Listed below are the minimum direct gap, energy above the bulk and mean nearest-neighbour distance of 8 single layers, as calculated in the unnamed plane-wave code with r2SCAN+rVV10.

```
crystal    minimum direct gap (eV)  energy above the bulk (J/m²)  mean nearest-neighbour distance (Å)
Bi3SbTe6                      1.33                           0.3                                 3.05
Y2GeI2                        0.82                           0.2                                 2.99
BiSbSe3                       1.27                           0.3                                 2.85
Th2SeS5                       2.46                           0.3                                 2.51
GaInSe2                       2.48                           0.3                                 2.51
SnPb3O4                       2.95                           0.4                                 2.24
Ti2BrN2Cl                     0.89                           0.2                                 2.17
SiPbTeC                       0.97                           0.2                                 2.13
```

The minimum direct gap ranges from 0.82 eV for Y2GeI2 to 2.95 eV for SnPb3O4. The energy above the bulk and the minimum direct gap tend to increase together: crystals with a higher energy above the bulk mostly show a larger minimum direct gap.